We calculated the band gaps for 11 crystals of space group P3m1 that contain nitrogen, using WC in FLEUR, and collected the results in the table that follows. All crystal structures had been relaxed with LDA before these calculations were run. The mean atomic mass is just the formula worked out, not something the calculations produce.

| crystal | mean atomic mass (u) | band gap (eV) |
|---|---|---|
| Ga3AlN4 | 36.52 | 2.4 |
| AlGa5N6 | 38.30 | 2.3 |
| YGa5N6 | 43.46 | 1.8 |
| ScAlInN3 | 38.13 | 1.6 |
| Ga5InN6 | 45.62 | 0.9 |
| YScAlN3 | 33.81 | 0.2 |
| HfTiTaN3 | 74.89 | 0.0 |
| CrMoN2 | 43.99 | 0.0 |
| HfTiNbN3 | 60.21 | 0.0 |
| HfTiWN3 | 75.37 | 0.0 |
| TaNbN2 | 75.47 | 0.0 |

Looking across the table, a higher mean atomic mass tends to come with a smaller band gap. The tendency does not hold for every pair. AlGa5N6 has the higher mean atomic mass (38.30 u against 33.81 u for YScAlN3), yet its band gap of 2.3 eV is larger than that of YScAlN3, at 0.2 eV. For YGa5N6 and CrMoN2 the mean atomic mass barely differs (43.46 u, 43.99 u), whereas the band gap clearly does (1.8 eV, 0.0 eV).